## Computed band gaps for crystals of four elements

For 6 crystals of four elements, we calculate the band gaps with RPBE, running the calculations in GPAW 26.7.0, and collect the results in the table below. We take the structures as relaxed with PBEsol and do not relax them again. We take the mean atomic mass straight from each formula rather than from the calculations. With RPBE, band gaps typically turn out smaller than those found by measurement.

```json
[
  {"crystal": "ZnPb3Se2S2", "structure": "P3m1", "band gap (eV)": 0.9, "mean atomic mass (u)": 113.6},
  {"crystal": "TiSnPbC", "structure": "P3m1", "band gap (eV)": 0.0, "mean atomic mass (u)": 96.4},
  {"crystal": "BaHf2W2S6", "structure": "P4/mmm", "band gap (eV)": 0.0, "mean atomic mass (u)": 95.9},
  {"crystal": "ZrSnPb2O6", "structure": "Pmm2", "band gap (eV)": 2.3, "mean atomic mass (u)": 72.0},
  {"crystal": "GaCuSeS", "structure": "Cc", "band gap (eV)": 0.6, "mean atomic mass (u)": 61.1},
  {"crystal": "TiTa2VSi8", "structure": "Cm", "band gap (eV)": 0.0, "mean atomic mass (u)": 57.1}
]
```

Split the table in two: 3 crystals contain lead and average a band gap of 1.1 eV, and the remaining ones average 0.2 eV. In these crystals, the mean atomic mass does not follow the band gap in any clear way.